**Maximum zone-centre phonon frequency without LO shift and density of crystals that contain copper**

The table lists the maximum zone-centre phonon frequency without LO shift and density of 10 crystals that contain copper, calculated with SevenNet-0 in SevenNet.

```
crystal    structure  max. phonon at Γ, no LO shift (cm⁻¹)  density (g/cm³)
Ni4CuSn5        P4/m                                139.35              8.7
CuIr           P-3m1                                193.02             15.7
Cu2Pt3         P-3m1                                214.05             15.3
Hf2AlCu         P3m1                                269.57             10.0
Al2NiCuPt       P3m1                                330.03              8.3
Al5Cu4Ag3       Cmm2                                355.66              6.4
KYCu2O4         Amm2                                620.59              4.8
BeCu3O4        P-43m                                631.24              5.3
ScInCu2O4       P2/m                                664.06              5.3
InCuSn2O6       Amm2                                745.16              6.2
```

The maximum zone-centre phonon frequency without LO shift and the density tend to move in opposite directions: a higher maximum zone-centre phonon frequency without LO shift usually comes with a lower density. Compare InCuSn2O6 with KYCu2O4: the maximum zone-centre phonon frequency without LO shift is 745.16 cm⁻¹ for InCuSn2O6 and 620.59 cm⁻¹ for KYCu2O4, while the density is 6.2 g/cm³ and 4.8 g/cm³. So the crystal with the higher maximum zone-centre phonon frequency without LO shift here has the higher density. Cu2Pt3 and Ni4CuSn5 also break the tendency: Cu2Pt3 has the higher maximum zone-centre phonon frequency without LO shift, 214.05 cm⁻¹ against 139.35 cm⁻¹, but its density of 15.3 g/cm³ is higher than the 8.7 g/cm³ of Ni4CuSn5. The density ranges from 4.8 g/cm³ for KYCu2O4 to 15.7 g/cm³ for CuIr. If we average over the 4 crystals that contain oxygen, we obtain a density of 5.4 g/cm³. The remaining crystals give 10.7 g/cm³.